Calculated band gaps for crystals that contain strontium

We calculate the band gaps of 10 crystals that contain strontium with G0W0@PBE, running ABINIT, and collect the results in this table. All structures use geometries that PBE relaxed beforehand. The mean atomic mass column needs only the formula of each crystal, not a calculation.

```
crystal  structure  band gap (eV)  mean atomic mass (u)
Sr2CaO3      P-3m1          5.200                    44
SrZrO3         R3m          5.033                    45
Sr2H3I       P-3m1          3.682                    51
SrO      rock salt          5.090                    52
SrS      rock salt          4.143                    60
SrHfO3         R3m          5.502                    63
Sr3GeSe       P3m1          0.605                    83
SrSe     rock salt          3.623                    83
SrTe     rock salt          2.946                   108
SrHgPI        Pmm2          1.980                   112
```

- Sr3GeSe shows the smallest band gap (0.605 eV), while SrHfO3 shows the largest (5.502 eV).
- The band gap and the mean atomic mass tend to move in opposite directions: a larger band gap usually comes with a lower mean atomic mass.
- The tendency does not hold for SrHfO3 and SrZrO3. Although SrHfO3 has a larger band gap (5.502 eV, against 5.033 eV for SrZrO3), its mean atomic mass of 63 u is higher than the 45 u of SrZrO3.
- The band gap falls steadily as one element moves down its group: SrO 5.090 eV, SrS 4.143 eV, SrSe 3.623 eV, SrTe 2.946 eV.